# Computed defect formation energy, maximum shift of a host atom and outward shift of the neighbours for a set of point defects in crystals that contain tungsten

Calculations with PBE+D3(BJ), carried out in GPAW 26.7.0, gave the defect formation energy, maximum shift of a host atom and outward shift of the neighbours of 15 point defects in crystals that contain tungsten shown in the table.

```
crystal       crystal structure                                             defect  defect formation energy (eV)  max. shift of a host atom (Å)  mean outward shift of neighbours (Å)
WMo3Se2S6                    Cm         Mo vacancy (site 1 of 3), cell of 23 atoms                          5.87                           0.46                                  0.00
WMoTeS3                    P3m1                 S-on-Mo antisite, cell of 24 atoms                          5.84                           0.14                                  0.04
W2Mo2Se3S5                 P3m1         Mo vacancy (site 1 of 2), cell of 35 atoms                          6.78                           0.13                                  0.07
WMoSe2S2                   P3m1                       Mo vacancy, cell of 23 atoms                          5.83                           0.10                                 -0.04
CrWSe2S2                   P3m1                 Cr-on-W antisite, cell of 24 atoms                          0.38                           0.08                                 -0.08
W3MoSe4S4                    Pm         Se vacancy (site 1 of 4), cell of 23 atoms                          2.94                           0.08                                 -0.05
WSeS                      P-6m2          W vacancy (next to 6 S), cell of 23 atoms                          6.31                           0.08                                  0.02
NbWS4                     P-6m2                       Nb vacancy, cell of 23 atoms                          5.75                           0.06                                  0.03
W3MoSe8                    Pmm2          W vacancy (site 2 of 3), cell of 23 atoms                          4.86                           0.05                                 -0.04
WMo3Te2Se3S3                 Pm         Se vacancy (site 3 of 3), cell of 23 atoms                          3.19                           0.05                                 -0.03
W2SeS3                    P-3m1   Se-on-S antisite (site 2 of 3), cell of 36 atoms                          0.59                           0.04                                  0.04
NbWSe2S2                   P3m1  Se-on-S antisite (next to 3 Nb), cell of 24 atoms                          0.56                           0.04                                  0.04
WMoS4                       R3m                       Mo vacancy, cell of 23 atoms                          6.90                           0.04                                 -0.02
TaWMo2S8                   Pmm2  Ta-on-Mo antisite (site 1 of 2), cell of 24 atoms                         -0.46                           0.03                                  0.03
W2Se3S                     P3m1                 Se-on-S antisite, cell of 24 atoms                          0.56                           0.03                                  0.03
```

With 0.07 Å, the Mo vacancy in W2Mo2Se3S5 showed the largest outward shift of the neighbours of all entries. At the other end, the outward shift of the neighbours of the Cr-on-W antisite in CrWSe2S2 was -0.08 Å. A comparison of the outward shift of the neighbours with the maximum shift of a host atom revealed no systematic connection for these crystals.